For each of 14 crystals of space group Pm that contain sulfur, the bulk modulus, longitudinal speed of sound and Poisson's ratio were calculated with PET-MAD-S 1.6, using UPET, and are entered in the table.

\begin{tabular}{lrrr}
\hline
crystal & bulk modulus (GPa) & longitudinal speed of sound (km/s) & Poisson's ratio \\
\hline
Mg6AlB3S12 & 57.9 & 6.4 & 0.2886 \\
TiNb2MoS8 & 75.6 & 6.1 & 0.1699 \\
Mg4TeSeS2 & 48.5 & 4.9 & 0.3435 \\
Zn8TeSe2S5 & 66.8 & 4.8 & 0.2969 \\
Zn3Be2Te3SeS & 56.2 & 4.3 & 0.2786 \\
Mg4Te2SeS & 42.9 & 4.3 & 0.3455 \\
Cu3AgSb4S8 & 40.9 & 3.7 & 0.2779 \\
ZnCd3TeSe2S & 49.1 & 3.7 & 0.3362 \\
Cd4TeSeS2 & 49.8 & 3.6 & 0.3668 \\
Ga2In2SeS3 & 27.9 & 3.4 & 0.1979 \\
ZnHg3TeSe2S & 47.7 & 3.1 & 0.3551 \\
Hg6TeSe3S2 & 46.9 & 2.9 & 0.3775 \\
Sn2Te2SeS & 22.1 & 2.5 & 0.2959 \\
Sb4Te4SeS & 19.5 & 2.5 & 0.2472 \\
\hline
\end{tabular}

The bulk modulus broadly follows the longitudinal speed of sound: a higher longitudinal speed of sound usually comes with a higher bulk modulus. Compare Mg4Te2SeS with Cd4TeSeS2: Mg4Te2SeS has the higher longitudinal speed of sound (4.3 km/s against 3.6 km/s) but the lower bulk modulus (42.9 GPa against 49.8 GPa). A further case: longitudinal speed of sound is 3.7 km/s for Cu3AgSb4S8 and 3.1 km/s for ZnHg3TeSe2S, so Cu3AgSb4S8 has the higher longitudinal speed of sound. Even so, the bulk modulus of Cu3AgSb4S8 (40.9 GPa) is lower than that of ZnHg3TeSe2S (47.7 GPa). Mean longitudinal speed of sound: 3.6 km/s for the 11 crystals that contain selenium, 5.4 km/s for the rest.

Caution: some of these crystals exist only on paper, and the calculations cannot tell which of them can be made.